## Computed values for crystals that contain tin: degree of spin polarisation near the Fermi level, net spin moment per atom and density of states near the Fermi level

Below, the degree of spin polarisation near the Fermi level, net spin moment per atom and density of states near the Fermi level of 19 crystals that contain tin are shown. These values were obtained from LDA calculations in CP2K 2026.2. For the structures, an earlier relaxation with PBEsol was used. Unlike the other columns, the mean atomic mass is taken from the formula. No calculation is needed for it.

```json
[
  {"crystal": "GaFe6Sn", "structure": "P4/mmm", "degree of spin polarisation (%)": 55.27, "mean atomic mass (u)": 65.4, "net moment per atom (μB)": 1.71, "DOS within 0.2 eV of the Fermi level (states/eV per atom)": 0.53},
  {"crystal": "Fe3Sn", "structure": "Fm-3m", "degree of spin polarisation (%)": 45.23, "mean atomic mass (u)": 71.6, "net moment per atom (μB)": 1.66, "DOS within 0.2 eV of the Fermi level (states/eV per atom)": 0.86},
  {"crystal": "MnSn", "structure": "P2_13", "degree of spin polarisation (%)": 26.50, "mean atomic mass (u)": 86.8, "net moment per atom (μB)": 1.20, "DOS within 0.2 eV of the Fermi level (states/eV per atom)": 0.63},
  {"crystal": "Mn2GaCo4Sn", "structure": "R-3m", "degree of spin polarisation (%)": 58.33, "mean atomic mass (u)": 66.8, "net moment per atom (μB)": 1.15, "DOS within 0.2 eV of the Fermi level (states/eV per atom)": 0.49},
  {"crystal": "MnNi2Sn", "structure": "Heusler", "degree of spin polarisation (%)": 26.12, "mean atomic mass (u)": 72.8, "net moment per atom (μB)": 1.01, "DOS within 0.2 eV of the Fermi level (states/eV per atom)": 0.62},
  {"crystal": "FeSn", "structure": "P6/mmm", "degree of spin polarisation (%)": 25.90, "mean atomic mass (u)": 87.3, "net moment per atom (μB)": 0.95, "DOS within 0.2 eV of the Fermi level (states/eV per atom)": 0.79},
  {"crystal": "VCo2Sn", "structure": "Heusler", "degree of spin polarisation (%)": 46.97, "mean atomic mass (u)": 71.9, "net moment per atom (μB)": 0.73, "DOS within 0.2 eV of the Fermi level (states/eV per atom)": 1.17},
  {"crystal": "Fe2SnPbO6", "structure": "Fm-3m", "degree of spin polarisation (%)": 6.39, "mean atomic mass (u)": 53.4, "net moment per atom (μB)": 0.69, "DOS within 0.2 eV of the Fermi level (states/eV per atom)": 0.37},
  {"crystal": "Fe2SnPbO6", "structure": "P4/mmm", "degree of spin polarisation (%)": 3.60, "mean atomic mass (u)": 53.4, "net moment per atom (μB)": 0.67, "DOS within 0.2 eV of the Fermi level (states/eV per atom)": 0.39},
  {"crystal": "MnCu2SnS4", "structure": "I-42m", "degree of spin polarisation (%)": 27.78, "mean atomic mass (u)": 53.6, "net moment per atom (μB)": 0.60, "DOS within 0.2 eV of the Fermi level (states/eV per atom)": 0.15},
  {"crystal": "TiCo2Sn", "structure": "Heusler", "degree of spin polarisation (%)": 41.73, "mean atomic mass (u)": 71.1, "net moment per atom (μB)": 0.50, "DOS within 0.2 eV of the Fermi level (states/eV per atom)": 0.38},
  {"crystal": "FeCu2SnS4", "structure": "I-42m", "degree of spin polarisation (%)": 61.29, "mean atomic mass (u)": 53.7, "net moment per atom (μB)": 0.48, "DOS within 0.2 eV of the Fermi level (states/eV per atom)": 0.38},
  {"crystal": "ZnCr4SnC2", "structure": "P-6m2", "degree of spin polarisation (%)": 2.74, "mean atomic mass (u)": 52.0, "net moment per atom (μB)": 0.24, "DOS within 0.2 eV of the Fermi level (states/eV per atom)": 0.88},
  {"crystal": "CaCoNiSn2", "structure": "I-4m2", "degree of spin polarisation (%)": 11.10, "mean atomic mass (u)": 79.0, "net moment per atom (μB)": 0.21, "DOS within 0.2 eV of the Fermi level (states/eV per atom)": 0.68},
  {"crystal": "CuSnO3", "structure": "R-3", "degree of spin polarisation (%)": 99.96, "mean atomic mass (u)": 46.1, "net moment per atom (μB)": 0.20, "DOS within 0.2 eV of the Fermi level (states/eV per atom)": 0.52},
  {"crystal": "MgCuGeSnO6", "structure": "R3", "degree of spin polarisation (%)": 100.00, "mean atomic mass (u)": 37.5, "net moment per atom (μB)": 0.10, "DOS within 0.2 eV of the Fermi level (states/eV per atom)": 0.41},
  {"crystal": "AlFe2Sn", "structure": "Heusler", "degree of spin polarisation (%)": 38.69, "mean atomic mass (u)": 64.3, "net moment per atom (μB)": 0.10, "DOS within 0.2 eV of the Fermi level (states/eV per atom)": 0.95},
  {"crystal": "V2SnPbO6", "structure": "Fm-3m", "degree of spin polarisation (%)": 9.73, "mean atomic mass (u)": 52.4, "net moment per atom (μB)": 0.06, "DOS within 0.2 eV of the Fermi level (states/eV per atom)": 0.35},
  {"crystal": "Y2NiSnO6", "structure": "P4/mmm", "degree of spin polarisation (%)": 15.38, "mean atomic mass (u)": 45.1, "net moment per atom (μB)": 0.04, "DOS within 0.2 eV of the Fermi level (states/eV per atom)": 0.20}
]
```

Crystals with a larger net spin moment per atom mostly have a higher mean atomic mass as well. This is a tendency, not a strict rule. Against this tendency, the mean atomic mass of GaFe6Sn (65.4 u) is lower than that of CaCoNiSn2 (79.0 u), although GaFe6Sn has a larger net spin moment per atom (1.71 μB against 0.21 μB). Fe3Sn and FeSn also go against the tendency. Fe3Sn has the larger net spin moment per atom (1.66 μB against 0.95 μB). Yet its mean atomic mass is lower than that of FeSn: 71.6 u against 87.3 u. Of all entries, the net spin moment per atom of GaFe6Sn is largest (1.71 μB). That of Y2NiSnO6 is smallest (0.04 μB).